**The degree of spin polarisation near the Fermi level, Fermi velocity, density of states near the Fermi level and maximum atomic spin moment of crystals that contain cobalt**

This table holds calculated values, not measured ones: the degree of spin polarisation near the Fermi level, Fermi velocity, density of states near the Fermi level and maximum atomic spin moment of 10 crystals that contain cobalt, obtained with LAK in VASP.

```
crystal     structure  degree of spin polarisation (%)  mean Fermi velocity (×10⁵ m/s)  DOS within 0.2 eV of the Fermi level (states/eV per atom)  max. spin moment of an atom (μB)
MnCo2Si       Heusler                            75.57                           5.703                                                        0.3                               3.3
FeCo3      Cu3Au type                            61.59                           4.472                                                        0.5                               3.0
AlCoPt   half-Heusler                            72.14                           2.481                                                        1.2                               2.2
CoNi2Pt          C2/m                            65.00                           3.468                                                        0.8                               2.1
NbCo2Ir       Heusler                            22.07                           3.406                                                        0.9                               2.1
CoNi3      Cu3Au type                            85.00                           2.243                                                        1.4                               2.1
NbCo2Pt       Heusler                             3.02                           3.944                                                        0.7                               2.0
AlCoNi   half-Heusler                            66.22                           2.840                                                        1.1                               2.0
CoNiSi   half-Heusler                            58.50                           3.534                                                        0.9                               2.0
NbAlCo2       Heusler                            96.27                           4.480                                                        0.2                               1.4
```

The highest density of states near the Fermi level in the table belongs to CoNi3, at 1.4 states/eV per atom, and the lowest to NbAlCo2, at 0.2 states/eV per atom. On the whole, the Fermi velocity is lower where the density of states near the Fermi level is higher, though not in every case. MnCo2Si and NbAlCo2 go against this: with 0.3 states/eV per atom against 0.2 states/eV per atom, MnCo2Si has the higher density of states near the Fermi level, while its Fermi velocity (5.703 ×10⁵ m/s) is higher than that of NbAlCo2 (4.480 ×10⁵ m/s). The 4 crystals that contain nickel have a mean density of states near the Fermi level of 1.1 states/eV per atom, the others one of 0.6 states/eV per atom.